### Bromine-doped crystals: maximum gap near the Fermi level and substitution energy

Each row gives the calculated maximum gap near the Fermi level and substitution energy of one of 14 bromine-doped crystals (PBE, Quantum ESPRESSO).

```
crystal     crystal structure                                                                 defect  max. gap near the Fermi level (eV)  substitution energy (eV)
Li2S                     Immm    Br-doped, +3.6% biaxial strain in the (110) plane, cell of 24 atoms                               2.959                     1.873
KNbSe2               P6_3/mmc     Br-doped, −2% biaxial strain in the (0001) plane, cell of 32 atoms                               0.524                     1.449
MgZnSe2                  P3m1                                             Br-doped, cell of 36 atoms                               1.245                     1.288
Zn2CdSeS2                Imm2                                             Br-doped, cell of 30 atoms                               1.100                     0.985
Zn2Cd2SeS3               P3m1                                             Br-doped, cell of 32 atoms                               0.544                     0.906
AlInS3                    R3c                                             Br-doped, cell of 30 atoms                               1.187                     0.839
CdS                  wurtzite  Br-doped, +0.75% biaxial strain in the (0001) plane, cell of 36 atoms                               1.018                     0.599
BaCu2Se2               I4/mmm                                             Br-doped, cell of 25 atoms                               0.746                     0.578
LiCl                 wurtzite                                             Br-doped, cell of 36 atoms                               5.746                     0.493
Ge2SnTe2Se               P3m1                                             Br-doped, cell of 24 atoms                               0.511                     0.446
Na3Ag2Cl5                R-3m                                             Br-doped, cell of 30 atoms                               2.630                     0.423
Mg2ZnCl6                    –                                      Br-doped, sheet, cell of 27 atoms                               4.545                     0.365
LuBi2ClO4              P4/mmm                                             Br-doped, cell of 32 atoms                               1.480                     0.320
Sb2TeSe2                    –                                      Br-doped, sheet, cell of 35 atoms                               0.721                    -0.453
```

Here maximum gap near the Fermi level and substitution energy vary without a clear connection. The 5 crystals that contain sulfur average 1.040 eV in substitution energy, the others 0.545 eV. The substitution energy is highest for Br-doped Li2S, at 1.873 eV, and lowest for Br-doped Sb2TeSe2, at -0.453 eV. The defects are neutral, and their energies are for atoms exchanged with the pure elements.